Crystals with the spinel structure: lattice parameters a

Calculations with PBEsol in Quantum ESPRESSO 7.5 gave the lattice parameters a shown here. The set covers 6 crystals with the spinel structure. The mean atomic mass is not a calculated result. It follows from the formula.

```
crystal    a (Å)  mean atomic mass (u)
Si2GeN4    7.896                 26.40
MnGa2O4    8.429                 36.91
MnIn2O4    8.991                 49.80
Sc2MnSe4  10.965                 65.82
LiNb2O4    8.501                 36.68
MnAl2O4    8.189                 24.70
```

A higher mean atomic mass usually goes with a larger lattice parameter a in this table. Compare Si2GeN4 and MnAl2O4. Si2GeN4 has the higher mean atomic mass, 26.40 u against 24.70 u. Its lattice parameter a, 7.896 Å, is still smaller than the 8.189 Å of MnAl2O4. Top of the range in lattice parameter a: Sc2MnSe4, 10.965 Å. Bottom: Si2GeN4, 7.896 Å. Only one element is swapped, moving down its group. The lattice parameter a goes up step by step: MnAl2O4 8.189 Å, MnGa2O4 8.429 Å, MnIn2O4 8.991 Å.